A table of maximum shift of a host atom and defect formation energy for point defects in crystals that contain aluminium

Using UPET with PET-OMat-S, the maximum shift of a host atom and defect formation energy of 9 point defects in crystals that contain aluminium were calculated, and they are listed in the following table.

```
crystal	crystal structure	defect	max. shift of a host atom (Å)	defect formation energy (eV)
TiTaAl2	C2/m	Al vacancy (next to 4 Al, 5 Ta and 3 Ti), cell of 35 atoms	0.04	2.63
Al5GaAs6	C2/m	Ga-on-Al antisite (site 2 of 3), cell of 36 atoms	0.05	0.48
HfAl2	P6_3/mmc	Al-on-Hf antisite, cell of 36 atoms	0.05	2.42
Nb12Al3In	Pmmm	Al vacancy (site 2 of 2), cell of 31 atoms	0.07	3.60
YAl2	cubic Laves	Y-on-Al antisite, cell of 24 atoms	0.08	3.60
Al2Cu	Pmmm	Al vacancy (next to 10 Al and 2 Cu), cell of 35 atoms	0.10	0.34
AlGaIn2As4	P-42m	Al-on-In antisite, cell of 32 atoms	0.14	-0.48
GaAlP2	R3m	Al-on-P antisite (next to 1 Al and 3 Ga), cell of 28 atoms	0.18	3.19
Al3GaP4	P-43m	P interstitial, cell of 33 atoms	1.11	3.18
```

The maximum shift of a host atom of the P interstitial in Al3GaP4, 1.11 Å, is the largest value in the table, and that of the Al vacancy in TiTaAl2, 0.04 Å, is the smallest. In this table, the maximum shift of a host atom and the defect formation energy show no clear relation. On average, the maximum shift of a host atom is 0.37 Å for the 4 crystals that contain gallium and 0.07 Å for the rest. Only neutral defects are considered, and each energy assumes that atoms are exchanged with the pure elements.